For 8 crystals of space group P-3m1, the elastic constant C13, volume per atom and elastic constant C12 were calculated with SevenNet-0, using SevenNet, and are collected in the table that follows.

| crystal | C13 (GPa) | volume per atom (Å³) | C12 (GPa) |
|---|---|---|---|
| Ni3IrSi2 | 164.54 | 11.7 | 262.3 |
| PdPtSe2 | 101.37 | 19.1 | 133.2 |
| ScInCu2O4 | 98.80 | 13.6 | 79.0 |
| ScGaCu2O4 | 97.85 | 12.2 | 82.2 |
| ScAlCu2O4 | 92.32 | 11.6 | 76.2 |
| AgAuPd2Sn2 | 83.36 | 18.7 | 99.9 |
| SnPb2Se3 | 35.67 | 29.3 | 25.3 |
| TiTl2F6 | 16.33 | 17.5 | 26.8 |

On the whole, crystals with a higher elastic constant C13 also have a higher elastic constant C12. The tendency does not hold in every case. Compare ScInCu2O4 and AgAuPd2Sn2: the former has the higher elastic constant C13 (98.80 GPa against 83.36 GPa), but its elastic constant C12 is lower (79.0 GPa against 99.9 GPa). The elastic constant C13 increases steadily along ScAlCu2O4 92.32 GPa, ScGaCu2O4 97.85 GPa, ScInCu2O4 98.80 GPa, where one element is replaced by the next one down its group.